## Table of formation energy, effective electron mass and volume per atom for crystals of four elements

We calculated the formation energy, effective electron mass and volume per atom of 9 crystals of four elements. The method was r2SCAN. The program was VASP 6.6.1. The results are collected in the table below.

| crystal | structure | formation energy (eV/atom) | electron mass (mₑ) | volume per atom (Å³) |
|---|---|---|---|---|
| Sr3ZrHf2O9 | Cmmm | -3.68 | 0.506 | 13.99 |
| CsNa2ScF6 | I4/m | -3.34 | 0.595 | 18.47 |
| CdMoSiO6 | P312 | -2.17 | 1.221 | 11.28 |
| MgPb2SeS2 | I4/mmm | -0.92 | 0.278 | 24.90 |
| Zn4Te2SeS | P-42m | -0.69 | 0.143 | 24.67 |
| Al5SbAs2P2 | Imm2 | -0.56 | 0.361 | 23.07 |
| Al2In2SbAs3 | Pm | -0.42 | 0.073 | 27.14 |
| Al4GaSb4As | Cm | -0.31 | 0.231 | 27.97 |
| V4Fe4Bi3As | P-43m | 0.19 | 0.692 | 16.18 |

Which crystal has the largest volume per atom? The answer is Al4GaSb4As, with 27.97 Å³. The smallest volume per atom is found for CdMoSiO6, with 11.28 Å³. Now compare the effective electron mass with the volume per atom. Crystals with a larger effective electron mass mostly have a smaller volume per atom. This is a tendency, not a strict rule. Take CsNa2ScF6 and Sr3ZrHf2O9 as a counterexample. Their effective electron mass values are 0.595 mₑ and 0.506 mₑ. Their volume per atom values are 18.47 Å³ and 13.99 Å³. So CsNa2ScF6 has the larger effective electron mass, but its volume per atom is larger.